**Results: density of states near the Fermi level and mean nearest-neighbour distance of films that contain platinum**

In the table, 14 films that contain platinum are listed together with their density of states near the Fermi level and mean nearest-neighbour distance, obtained from r2SCAN calculations performed in VASP 6.6.1.

| crystal | crystal structure | film | DOS within 0.2 eV of the Fermi level (states/eV per atom) | mean nearest-neighbour distance (Å) |
|---|---|---|---|---|
| TaPt3(100) | Pmmn | 6.8 Å | 0.36 | 2.697 |
| PtRu5(010) | Pmmn | 19.3 Å | 1.03 | 2.612 |
| CoPtSi2(010) | Pmc2_1 | 17.7 Å | 0.27 | 2.280 |
| LiLu2Pt(110) | Heusler | 7.2 Å | 0.88 | 2.901 |
| LiSc2Pt(110) | Heusler | 9.2 Å | 0.99 | 2.754 |
| AlPt(110) | CsCl type | 10.8 Å | 0.34 | 2.590 |
| PdPtSi2(010) | P2_1/m | 7.1 Å | 0.34 | 2.379 |
| Pt2Mo(001) | – | 12 Å, Pt at the surface | 0.81 | 2.718 |
| CdPt3(111) | Cu3Au type | 9.2 Å | 0.99 | 2.783 |
| PdPt(110) | P4/mmm | 5.8 Å | 1.81 | 2.718 |
| PtSi(001) | Pnma | 8.9 Å | 0.35 | 2.397 |
| Cu2Pt(010) | P2_1/m | 4.0 Å | 0.65 | 2.519 |
| Al3NiPt(11-20) | P3m1 | 4.1 Å | 0.61 | 2.464 |
| PtSn(10-10) | NiAs type | 3.6 Å | 0.50 | 2.653 |

A broad positive relation between density of states near the Fermi level and mean nearest-neighbour distance is observed: a higher density of states near the Fermi level mostly goes with a larger mean nearest-neighbour distance. A counterexample is PtRu5(010), whose density of states near the Fermi level (1.03 states/eV per atom) is higher than that of Pt2Mo(001) (0.81 states/eV per atom) but whose mean nearest-neighbour distance (2.612 Å) is smaller than the value for Pt2Mo(001) (2.718 Å). Averaged over the 3 crystals that contain silicon, the density of states near the Fermi level is 0.32 states/eV per atom. For the remaining crystals the mean is 0.82 states/eV per atom.